**Results for crystals that contain tellurium: density and mean nearest-neighbour distance**

Calculations with MACE-MPA-0+D3(BJ), carried out in MACE, gave the density and mean nearest-neighbour distance of 6 crystals that contain tellurium shown in the table. The mean atomic mass was not calculated but followed directly from the formula of each crystal.

| crystal | structure | mean atomic mass (u) | density (g/cm³) | mean nearest-neighbour distance (Å) |
|---|---|---|---|---|
| BeTe | P-3m1 | 68.3 | 4.83 | 2.4622 |
| MoTeSe | P-6m2 | 100.8 | 7.52 | 2.6296 |
| Cd4Te3S | P-43m | 108.1 | 5.58 | 2.6678 |
| Hf2TeSe3 | Pm | 120.2 | 7.78 | 2.6973 |
| MgMnTe2 | P-4m2 | 83.6 | 4.31 | 2.7416 |
| KGdTeSe | R3m | 100.7 | 5.27 | 3.0579 |

Of the crystals in the table, KGdTeSe had the largest mean nearest-neighbour distance (3.0579 Å) and BeTe the smallest mean nearest-neighbour distance (2.4622 Å). A comparison of the mean nearest-neighbour distance with the mean atomic mass revealed no systematic connection for these crystals.